The Young's modulus, minimum optical phonon frequency and maximum zone-centre phonon frequency without LO shift of crystals of space group P4mm

The Young's modulus, minimum optical phonon frequency and maximum zone-centre phonon frequency without LO shift of 12 crystals of space group P4mm were computed with PET-OMAD-S. UPET was used for all runs, and the table shows the results.

\begin{tabular}{lrrr}
\hline
crystal & Young's modulus (GPa) & min. optical phonon at Γ (cm⁻¹) & max. phonon at Γ, no LO shift (cm⁻¹) \\
\hline
CsKIBr & 15 & 28.4 & 90.35 \\
BaTiAg2Sb4 & 48 & 33.3 & 198.67 \\
Na2Zn2SiSe & 32 & 34.7 & 291.63 \\
BaScAg2Sb4 & 59 & 44.7 & 174.52 \\
K2Ca2SbAs & 26 & 46.1 & 213.65 \\
Ti2ZnN2 & 83 & 54.7 & 654.87 \\
YMg2AsC & 128 & 67.3 & 623.99 \\
MgZrOs2C4 & 159 & 75.4 & 1201.92 \\
Y2ScInN4 & 269 & 84.0 & 614.12 \\
KNaAl2Ge2 & 39 & 86.5 & 314.55 \\
YMg2PC & 125 & 140.0 & 666.62 \\
TiAlCu2 & 98 & 171.3 & 299.69 \\
\hline
\end{tabular}

At the top of the range in maximum zone-centre phonon frequency without LO shift is MgZrOs2C4, with 1201.92 cm⁻¹. At the bottom is CsKIBr, with 90.35 cm⁻¹. As a tendency, the Young's modulus is higher in crystals whose maximum zone-centre phonon frequency without LO shift is higher. Na2Zn2SiSe and BaScAg2Sb4 break the tendency. With 291.63 cm⁻¹, Na2Zn2SiSe has a higher maximum zone-centre phonon frequency without LO shift than BaScAg2Sb4, which has 174.52 cm⁻¹. Yet the Young's modulus of Na2Zn2SiSe, 32 GPa, is lower than that of BaScAg2Sb4, 59 GPa. YMg2AsC and Y2ScInN4 have nearly the same maximum zone-centre phonon frequency without LO shift, 623.99 cm⁻¹ and 614.12 cm⁻¹. Their Young's moduli differ clearly, with 128 GPa against 269 GPa.